Each of the 18 crystals of space group Pmm2 that contain antimony in the table has its lattice parameter a and Young's modulus from a calculation with PBE, run in VASP.

```json
[
  {"crystal": "AlGaSbAs", "a (Å)": 4.233, "Young's modulus (GPa)": 83.0},
  {"crystal": "AlGaBiSb", "a (Å)": 4.484, "Young's modulus (GPa)": 59.6},
  {"crystal": "AlGaIn2Sb4", "a (Å)": 4.546, "Young's modulus (GPa)": 57.8},
  {"crystal": "Al3InSb2AsP", "a (Å)": 4.276, "Young's modulus (GPa)": 79.3},
  {"crystal": "Al3BSb2As2", "a (Å)": 4.045, "Young's modulus (GPa)": 92.3},
  {"crystal": "GaInSbAs", "a (Å)": 4.360, "Young's modulus (GPa)": 65.8},
  {"crystal": "Al3InSb2P2", "a (Å)": 4.229, "Young's modulus (GPa)": 82.6},
  {"crystal": "Al4SbAs3", "a (Å)": 4.143, "Young's modulus (GPa)": 91.5},
  {"crystal": "Al2In2SbAsP2", "a (Å)": 4.230, "Young's modulus (GPa)": 80.9},
  {"crystal": "Al3InSbAs2P", "a (Å)": 4.184, "Young's modulus (GPa)": 86.5},
  {"crystal": "Al3InSb2As2", "a (Å)": 4.312, "Young's modulus (GPa)": 76.1},
  {"crystal": "TaNb3Sb4", "a (Å)": 3.730, "Young's modulus (GPa)": 153.3},
  {"crystal": "Al3InSbAsP2", "a (Å)": 4.125, "Young's modulus (GPa)": 89.9},
  {"crystal": "GaIn3Sb3P", "a (Å)": 4.495, "Young's modulus (GPa)": 56.7},
  {"crystal": "In4Sb3P", "a (Å)": 4.570, "Young's modulus (GPa)": 54.1},
  {"crystal": "Al2GaInSb4", "a (Å)": 4.474, "Young's modulus (GPa)": 65.8},
  {"crystal": "Ga4SbAsP2", "a (Å)": 4.059, "Young's modulus (GPa)": 101.3},
  {"crystal": "GaBSbAs", "a (Å)": 3.833, "Young's modulus (GPa)": 119.1}
]
```

The Young's modulus and the lattice parameter a tend to move in opposite directions: a higher Young's modulus usually comes with a smaller lattice parameter a. Compare AlGaSbAs with Al3InSb2P2: a higher Young's modulus for AlGaSbAs (83.0 GPa against 82.6 GPa) comes with a larger lattice parameter a (4.233 Å against 4.229 Å).

The highest Young's modulus belongs to TaNb3Sb4 (153.3 GPa), the lowest Young's modulus to In4Sb3P (54.1 GPa). A mean Young's modulus of 72.3 GPa holds for the 11 crystals that contain indium, against 100.0 GPa for the rest.